For 8 crystals that contain scandium, the following table gives the formation energy, volume per atom and maximum atomic spin moment as calculated with PBE in VASP. The mean atomic mass is fixed by the formula, so it is not a calculated result like the rest.

| crystal | formation energy (eV/atom) | mean atomic mass (u) | volume per atom (Å³) | max. spin moment of an atom (μB) |
|---|---|---|---|---|
| Sc3CoB4 (Immm) | −0.334 | 29.6 | 13.1 | 0.00 |
| Sc3Nb3Ni10B4 (Amm2) | −0.372 | 52.2 | 12.2 | 0.00 |
| Sc2AlNi2 (P4/mbm) | −0.548 | 46.9 | 16.2 | 0.00 |
| Sc2Ni2Sn (P4/mbm) | −0.610 | 65.2 | 17.1 | 0.00 |
| Sc2V3Si3 (Amm2) | −0.614 | 40.9 | 15.3 | 0.30 |
| Sc2FeIr5B2 (P4/mbm) | −0.710 | 112.8 | 13.5 | 3.13 |
| ScMn6P4 (P-6m2) | −0.733 | 45.3 | 12.2 | 1.98 |
| ScCoP (Pnma) | −1.152 | 45.0 | 13.7 | 0.01 |

Taking the 3 crystals that contain nickel on their own, their maximum atomic spin moment averages 0.00 μB. For the remaining crystals the mean is 1.08 μB. The maximum atomic spin moment and the formation energy mostly pull in opposite directions here: a larger maximum atomic spin moment usually comes with a lower formation energy. Not all crystals follow this pattern. The maximum atomic spin moment is larger for Sc2FeIr5B2 (3.13 μB) than for ScCoP (0.01 μB), whereas the formation energy of Sc2FeIr5B2 (−0.710 eV/atom) is higher than that of ScCoP (−1.152 eV/atom). PBE usually gives volumes slightly larger than measured, and so densities slightly too low.